We calculated the work function, surface energy and density of states near the Fermi level for 12 films with (010) faces that contain germanium, using PBE in VASP, and collected the results in the table that follows.

```
crystal	crystal structure	film	work function (eV)	surface energy (J/m²)	DOS within 0.2 eV of the Fermi level (states/eV per atom)
W3Si5Ge(010)	Imm2	19.5 Å	4.88	2.70	0.4
Hf3CoPd2Ge3(010)	Amm2	17.7 Å	3.69	1.94	0.5
Ti3CoPd2Ge3(010)	Amm2	17.2 Å	3.89	1.88	0.8
W3Si4Ge2(010)	Fmm2	20.8 Å	4.32	1.88	0.4
PtIrGe2(010)	Pmc2_1	6.3 Å	4.70	1.64	0.4
NiPtSiGe(010)	Pmc2_1	6.0 Å	4.68	1.60	0.6
Ni2SiGe(010)	Pmn2_1	5.4 Å	4.71	1.58	0.8
TiTaGe2(010)	Amm2	9.1 Å	3.78	1.57	0.8
Ni2Ge(010)	Pnma	5.8 Å	4.75	1.52	0.7
ZrGe(010)	Pnma	5.9 Å	3.68	1.46	0.4
NiGe(010)	Pmmn	10.1 Å	4.56	1.07	0.4
ZnAuGe2(010)	Pmn2_1	13.0 Å	4.27	0.41	0.3
```

Sorting by surface energy leaves the work functions scattered, so for this set there is no clear link between them.